Computed lattice parameter a, density, lattice parameter b and density of states near the Fermi level for crystals of space group Pmma that contain copper

The table lists lattice parameter a, density, lattice parameter b and density of states near the Fermi level for 7 crystals of space group Pmma that contain copper, all computed with PBEsol in GPAW 26.7.0.

| crystal | a (Å) | density (g/cm³) | b (Å) | DOS within 0.2 eV of the Fermi level (states/eV per atom) |
|---|---|---|---|---|
| TiCu | 4.387 | 6.7 | 2.6565 | 1.12 |
| NiCuSn2 | 5.021 | 8.6 | 3.9833 | 0.43 |
| InCuSn2 | 5.699 | 7.4 | 4.2021 | 0.41 |
| CuAgSn2 | 5.303 | 8.3 | 4.1701 | 0.36 |
| CuAuSn2 | 5.354 | 10.1 | 4.2088 | 0.35 |
| ZnCu | 4.209 | 8.7 | 2.7264 | 0.25 |
| AlCu | 4.324 | 5.8 | 2.7059 | 0.20 |

The largest lattice parameter a belongs to InCuSn2 (5.699 Å) and the smallest to ZnCu (4.209 Å). Where the lattice parameter a is larger, the lattice parameter b is mostly larger as well. An exception: TiCu has a larger lattice parameter a than ZnCu (4.387 Å, 4.209 Å), and still its lattice parameter b is smaller (2.6565 Å, 2.7264 Å). Split the table: the 4 crystals that contain tin average 5.344 Å in lattice parameter a, the others 4.307 Å.